## Computed volume per atom, density and Fermi velocity in crystals that contain sodium

I ran r2SCAN calculations in the unnamed code for 10 crystals that contain sodium, and the table gives the resulting volume per atom, density and Fermi velocity.

| crystal | structure | volume per atom (Å³) | density (g/cm³) | mean Fermi velocity (×10⁵ m/s) |
|---|---|---|---|---|
| NaWO2 | R-3m | 10.3 | 9.660 | 7.3 |
| NaSbTe2 | P4/mmm | 30.1 | 5.508 | 3.4 |
| NaSrIn2 | Heusler | 29.8 | 4.746 | 9.0 |
| NaSb | zinc blende | 41.9 | 2.868 | 3.1 |
| NaHg2 | P6/mmm | 24.2 | 9.691 | 8.8 |
| NaAu | Fd-3m | 19.7 | 9.260 | 7.3 |
| NaAu2 | P6/mmm | 19.0 | 12.131 | 13.5 |
| NaPd | Fd-3m | 17.7 | 6.060 | 5.1 |
| Na3N | ReO3 type | 26.1 | 1.320 | 1.2 |
| NaSb | rock salt | 30.2 | 3.982 | 5.1 |

Crystals with a higher Fermi velocity mostly had a higher density as well. This did not hold for NaSrIn2 compared with NaWO2. With a higher Fermi velocity of 9.0 ×10⁵ m/s against 7.3 ×10⁵ m/s, NaSrIn2 still had a lower density, 4.746 g/cm³ against 9.660 g/cm³. The lowest Fermi velocity belonged to Na3N (1.2 ×10⁵ m/s) and the highest Fermi velocity to NaAu2 (13.5 ×10⁵ m/s).